You'll find 13 films with (101) faces listed below together with their net spin moment per atom and density of states near the Fermi level, each calculated with r2SCAN using VASP 6.6.1. For the geometries, I used structures that had been relaxed with PBEsol beforehand.

```
crystal        crystal structure                     film  net moment per atom (μB)  DOS within 0.2 eV of the Fermi level (states/eV per atom)
NbVIr2(101)                    –    9 Å, V at the surface                     0.390                                                       0.79
NbMnIr2(101)                   –   9 Å, Mn at the surface                     0.857                                                       0.78
Nb3V2Rh5(101)                  –   11 Å, V at the surface                     0.399                                                       0.77
LaMn2Si2(101)             I4/mmm                   11.1 Å                     1.102                                                       0.68
CaCo2As2(101)                  –  11 Å, As at the surface                     0.266                                                       0.65
BaCo2As2(101)             I4/mmm                    3.7 Å                     0.592                                                       0.65
MnAl(101)                 P4/mmm                   12.8 Å                     1.385                                                       0.57
FeSn2(101)                I4/mcm                    8.1 Å                     0.758                                                       0.55
FeBi2(101)                I4/mcm                    6.5 Å                     0.962                                                       0.53
SrCo2As2(101)             I4/mmm                    7.4 Å                     0.055                                                       0.43
CsFe2As2(101)             I4/mmm                   10.8 Å                     0.717                                                       0.41
BaMn2Sb2(101)             I4/mmm                    8.4 Å                     1.337                                                       0.40
Cu3SeO2(101)                   –   8 Å, Se at the surface                     0.096                                                       0.32
```

Of all the crystals here, MnAl(101) has the largest net spin moment per atom (1.385 μB) and SrCo2As2(101) the smallest (0.055 μB). As far as this table goes, knowing the density of states near the Fermi level of a crystal tells you little about its net spin moment per atom. The 4 crystals that contain manganese have a mean net spin moment per atom of 1.170 μB, compared with 0.471 μB for the rest.